# Computed net spin moment per atom and density of states near the Fermi level for films that contain oxygen

This table contains net spin moment per atom and density of states near the Fermi level of 19 films that contain oxygen, computed at the PBEsol level with Quantum ESPRESSO.

\begin{tabular}{lrrrr}
\hline
crystal & crystal structure & film & net moment per atom (μB) & DOS within 0.2 eV of the Fermi level (states/eV per atom) \\
\hline
TiNbO4(010) & Pnc2 & 4.7 Å & 0.0 & 0.56 \\
Cd3Cu2O5(110) & – & 9 Å, Cu at the surface & 0.0 & 0.50 \\
Cu3SO2(101) & – & 8 Å, S at the surface & 0.0 & 0.46 \\
TlNi2SO(101) & – & 7 Å, O at the surface & 0.1 & 0.94 \\
TiRuO4(010) & – & 13 Å, O at the surface & 0.1 & 0.55 \\
TiTaO4(010) & Cmmm & 6.7 Å & 0.2 & 0.38 \\
HfVO4(100) & Cmmm & 13.1 Å & 0.2 & 0.19 \\
VAl3O6(0001) & – & 9 Å, V at the surface & 0.2 & 0.51 \\
LiNiO2(100) & C2/m & 7.1 Å & 0.2 & 0.46 \\
Ni3Cu2O5(001) & – & 10 Å, Cu at the surface & 0.3 & 0.65 \\
NbVO4(010) & Pmma & 3.9 Å & 0.3 & 0.29 \\
V5Se2O8(100) & – & 11 Å, Se at the surface & 0.3 & 0.46 \\
CdCoO2(10-10) & R-3m & 5.3 Å & 0.6 & 0.61 \\
CrO2(100) & P4\_2/mnm & 11.0 Å & 0.7 & 0.35 \\
Cr5Se4O6(001) & – & 7 Å, Se at the surface & 0.7 & 0.51 \\
Fe2O3(0001) & R-3c & 6.6 Å & 0.9 & 0.76 \\
MgFeCoO3(001) & – & 13 Å, Co at the surface & 1.1 & 0.71 \\
MnZnO2(11-20) & P-6m2 & 7.1 Å & 1.2 & 0.14 \\
FeO(101) & P4\_2/mmc & 7.3 Å & 1.5 & 0.80 \\
\hline
\end{tabular}

The density of states near the Fermi level and the net spin moment per atom do not appear to be related in any clear way here. Averaged over the 3 crystals that contain iron, the density of states near the Fermi level is 0.76 states/eV per atom. The remaining crystals average 0.47 states/eV per atom.